### Computed minimum direct gap and volume per atom of selected crystals of space group R-3m

The table below lists the minimum direct gap and volume per atom of 9 crystals of space group R-3m, calculated with LDA in Quantum ESPRESSO. The mean atomic mass is not a result of the calculations but follows directly from the formula.

| crystal | mean atomic mass (u) | minimum direct gap (eV) | volume per atom (Å³) |
|---|---|---|---|
| NaInSe2 | 73.94 | 1.18 | 22.846 |
| RbLaF4 | 50.06 | 6.65 | 17.677 |
| AlCuO2 | 30.63 | 2.51 | 9.636 |
| KScO2 | 29.01 | 4.02 | 12.904 |
| KLaO2 | 52.50 | 3.60 | 17.526 |
| KYO2 | 40.00 | 4.11 | 15.122 |
| KTlO2 | 68.87 | 1.18 | 14.924 |
| NaInO2 | 42.45 | 2.25 | 11.904 |
| SiGe5N8 | 35.95 | 2.15 | 9.456 |

Where the volume per atom is larger, the mean atomic mass is mostly higher as well. For RbLaF4 (volume per atom 17.677 Å³, mean atomic mass 50.06 u) and KTlO2 (volume per atom 14.924 Å³, mean atomic mass 68.87 u), the tendency fails: the larger volume per atom belongs to RbLaF4, yet its mean atomic mass is lower. Among these crystals, NaInSe2 has the largest volume per atom, at 22.846 Å³, and SiGe5N8 the smallest, at 9.456 Å³. KYO2 and KTlO2 differ little in volume per atom (15.122 Å³ and 14.924 Å³) but clearly in mean atomic mass (40.00 u and 68.87 u). The series KScO2 12.904 Å³, KYO2 15.122 Å³, KLaO2 17.526 Å³ replaces one element by the next heavier one in its group, and the volume per atom increases each time.